Computed band gaps of crystals that contain titanium

For 10 crystals that contain titanium, I calculated the band gaps with PBEsol, using GPAW. The values are collected below. Before these calculations, the structures were relaxed with a different method, r2SCAN. Unlike the other columns, the mean atomic mass is taken from the formula rather than from any calculation.

```
crystal     structure  band gap (eV)  mean atomic mass (u)
TiSiO4          I-4m2          1.996                 23.32
CaTi2O5          Cmcm          2.863                 26.98
Mg2TiSnO6          R3          3.145                 31.12
YTi2AgO6        I-42m          1.441                 38.85
ZrHfTi2O8        Imm2          2.331                 41.12
ZrTi2VSi4        Pmmm          0.000                 43.78
Ti2V2Si3Ge         Pm          0.000                 44.31
Zr3TiSe2O6         Pm          1.009                 47.96
TiMoS3         P2_1/m          0.000                 48.00
TiWMoSi3         Amm2          0.000                 68.65
```

- Averaged over the 6 crystals that contain oxygen, the band gap is 2.131 eV. For the rest of the table the mean is 0.000 eV.
- On the whole, the mean atomic mass runs against the band gap: where the band gap is larger, the mean atomic mass is usually lower.
- An exception is Mg2TiSnO6: its band gap (3.145 eV) is larger than that of TiSiO4 (1.996 eV), yet its mean atomic mass (31.12 u) is higher than that of TiSiO4 (23.32 u).

Band gaps calculated with PBEsol are usually smaller than measured ones.